### Table of elastic constant C13 and minimum optical phonon frequency for crystals of space group P-6m2

Here we report calculated elastic constant C13 and minimum optical phonon frequency for 6 crystals of space group P-6m2. All values come from CHGNet 0.3.0 calculations run in the chgnet package.

```
crystal,C13 (GPa),min. optical phonon at Γ (cm⁻¹)
V3GeS4O,70,100.34
MnIn2FeO6,99,67.90
Sc2NiSnO6,111,66.37
Ni3GeS4O,66,50.11
Ti3GeS4O,23,-37.92
BaSrMn2O6,29,-75.45
```

Looking at the minimum optical phonon frequency, the largest value belongs to V3GeS4O (100.34 cm⁻¹) and the smallest to BaSrMn2O6 (−75.45 cm⁻¹). Crystals with a higher minimum optical phonon frequency mostly show a higher elastic constant C13 too, although not every pair need follow this. The trend does not hold for V3GeS4O and Sc2NiSnO6. Although the minimum optical phonon frequency of V3GeS4O is higher (100.34 cm⁻¹ versus 66.37 cm⁻¹), its elastic constant C13 (70 GPa) is lower than that of Sc2NiSnO6 (111 GPa).

The phonon frequencies in the table follow the usual convention, with imaginary frequencies given a negative sign. A structure with such a frequency is not stable in this form.